The table below lists the band gaps of 7 crystals that contain oxygen, as calculated with PBE in CP2K. Prior to these calculations, all structures were relaxed with PBEsol. The mean atomic mass listed in the table is obtained from the formula and not from the calculations.

```
crystal	structure	band gap (eV)	mean atomic mass (u)
MgCrO4	Cmcm	2.237	23
SrSc2NbO6	R32	0.000	37
CaMnO3	I4/mcm	0.718	29
ZrTi3O8	P-4m2	2.099	30
CaTi2PbO6	R3m	2.353	44
BaSr2Zr3O9	P4/mmm	3.325	49
InAuO	Cmme	0.000	109
```

The mean atomic mass and the band gap of these crystals do not appear to be related in any clear way.